# Computed Grüneisen parameter and shear modulus for crystals of three elements

The table below gives calculated values of the Grüneisen parameter and shear modulus for 8 crystals of three elements. All calculations used PBEsol as implemented in VASP.

```json
[
  {"crystal": "ZrWC2", "structure": "P-6m2", "Grüneisen parameter at 300 K": 1.675, "shear modulus (GPa)": 157.77},
  {"crystal": "YRu3B2", "structure": "P6/mmm", "Grüneisen parameter at 300 K": 2.008, "shear modulus (GPa)": 114.93},
  {"crystal": "CuBO2", "structure": "I-42d", "Grüneisen parameter at 300 K": 1.937, "shear modulus (GPa)": 76.89},
  {"crystal": "InNi3N", "structure": "Pm-3m", "Grüneisen parameter at 300 K": 2.110, "shear modulus (GPa)": 73.69},
  {"crystal": "Zn2CdS3", "structure": "I-4m2", "Grüneisen parameter at 300 K": 0.716, "shear modulus (GPa)": 26.85},
  {"crystal": "KAuTe", "structure": "P6_3/mmc", "Grüneisen parameter at 300 K": 1.424, "shear modulus (GPa)": 16.81},
  {"crystal": "ZnHg2Te3", "structure": "P3m1", "Grüneisen parameter at 300 K": 0.591, "shear modulus (GPa)": 16.14},
  {"crystal": "BaCd2Sb2", "structure": "P-3m1", "Grüneisen parameter at 300 K": 1.261, "shear modulus (GPa)": 15.88}
]
```

Crystals with a higher shear modulus tend to have a larger Grüneisen parameter as well. For ZrWC2 and InNi3N, the trend does not hold: the shear modulus is 157.77 GPa for ZrWC2 and 73.69 GPa for InNi3N, whereas the Grüneisen parameter is 1.675 and 2.110, respectively, so the Grüneisen parameter of ZrWC2 is smaller.